# Crystals that contain phosphorus: formation energy, density and volume per atom

For this exercise I calculated the formation energy, density and volume per atom of 12 crystals that contain phosphorus with PBEsol, running VASP, and collected the results in the table below. The formula alone fixes the mean atomic mass, so this column does not depend on the calculations.

```
crystal             formation energy (eV/atom)  mean atomic mass (u)  density (g/cm³)  volume per atom (Å³)
TaWMoP3 (Cm)                            −0.738                 92.28            10.48                 14.63
Ba2Fe4P3Br3 (Amm2)                      −0.662                 69.22             5.21                 22.08
YAl3P4 (Cm)                             −0.587                 36.72             2.68                 22.73
AlB6P3N4 (Cm)                           −0.524                 17.20             3.31                  8.63
AlGa4P5 (Imm2)                          −0.437                 46.07             3.79                 20.18
AlP (rock salt)                         −0.367                 28.98             3.01                 15.96
Ga12BiSb4AsP6 (Cm)                      −0.183                 74.73             5.20                 23.89
AlB5As2P4 (Cm)                          −0.168                 29.56             3.62                 13.58
In5Sb2As2P (Cm)                         −0.128                 99.84             5.52                 30.02
In3TlP4 (P3m1)                          −0.089                 84.09             5.42                 25.78
B6Sb2AsP3 (Pm)                           0.010                 39.69             4.75                 13.88
Ag3P (P6_3/mmc)                          0.143                 88.65             8.66                 16.99
```

The density ranges from 2.68 g/cm³ for YAl3P4 up to 10.48 g/cm³ for TaWMoP3. Crystals with a higher mean atomic mass mostly have a higher density as well. Compare YAl3P4 with AlB6P3N4: with mean atomic mass values of 36.72 u and 17.20 u, the mean atomic mass of YAl3P4 is higher. Its density, however, is lower, at 2.68 g/cm³ against 3.31 g/cm³. The atoms in YAl3P4 are heavier than those in AlB6P3N4, yet YAl3P4 is less dense. The larger volume per atom accounts for this: 22.73 Å³ against 8.63 Å³, and density is simply mean atomic mass over volume per atom. Among the 5 crystals that contain aluminium, the density averages 3.28 g/cm³. The remaining crystals average 6.46 g/cm³.